# A table of densities of states near the Fermi level for crystals that contain oxygen

Using revTPSS in VASP 6.6.1, we calculated the densities of states near the Fermi level of 8 crystals that contain oxygen, and the results are listed below. Structure relaxation was done separately, with PBE, ahead of the calculations reported here. The mean atomic mass is not a calculated result. It follows directly from the formula.

| crystal | mean atomic mass (u) | DOS within 0.2 eV of the Fermi level (states/eV per atom) |
|---|---|---|
| Ni3O2 (R-3m) | 41.6 | 0.93 |
| ReWO6 (P4/mmm) | 58.3 | 0.17 |
| Ba2TaSnO6 (P4/mmm) | 67.0 | 0.09 |
| CdSnO2 (P4/mmm) | 65.8 | 0.12 |
| HfNbPb2O6 (Pmm2) | 78.2 | 0.35 |
| Li2PtOsO6 (R-3) | 49.5 | 0.43 |
| CaHfRu2O6 (R32) | 51.7 | 0.44 |
| V6Cu2CO (P4/mmm) | 46.1 | 1.01 |

There is a general tendency for the density of states near the Fermi level to be lower in crystals whose mean atomic mass is higher. Exceptions exist. For HfNbPb2O6, the mean atomic mass is 78.2 u and the density of states near the Fermi level 0.35 states/eV per atom, for CdSnO2 they are 65.8 u and 0.12 states/eV per atom, so the mean atomic mass of HfNbPb2O6 is higher while its density of states near the Fermi level is higher.